Below, the table shows the density of states near the Fermi level and degree of spin polarisation near the Fermi level of 18 crystals of space group Pmm2, as we calculate them with LDA in SIESTA. For the geometry, we rely on a prior relaxation with PBEsol. The column for mean atomic mass needs no calculation, since the formula alone determines it.

\begin{tabular}{lrrr}
\hline
crystal & DOS within 0.2 eV of the Fermi level (states/eV per atom) & mean atomic mass (u) & degree of spin polarisation (\%) \\
\hline
Ba2VFeO6 & 0.3 & 48 & 40 \\
Hf2TiCrN4 & 0.4 & 64 & 3 \\
MnCoAs & 0.7 & 63 & 42 \\
FeCo6Pd & 1.0 & 64 & 62 \\
Fe2Ni2PdPt3 & 1.0 & 115 & 54 \\
MnFeNiPd & 1.0 & 69 & 37 \\
Co6CuPd & 1.0 & 65 & 65 \\
Co6NiPd & 1.0 & 65 & 67 \\
MnFeNi6 & 1.1 & 58 & 25 \\
Mn2Ni4PdPt & 1.1 & 81 & 14 \\
Co2NiRh & 1.1 & 70 & 28 \\
Co6PdRu & 1.2 & 70 & 11 \\
MnNi2Pt & 1.3 & 92 & 6 \\
FeNi6Pt & 1.3 & 75 & 68 \\
Mn2CoNi4Pt & 1.3 & 75 & 28 \\
Mn2FeNi4Pt & 1.3 & 74 & 24 \\
MnNi6Pt & 1.5 & 75 & 46 \\
CoNi6Pt & 1.5 & 76 & 75 \\
\hline
\end{tabular}

For this set of crystals, knowing the degree of spin polarisation near the Fermi level tells us little about the density of states near the Fermi level.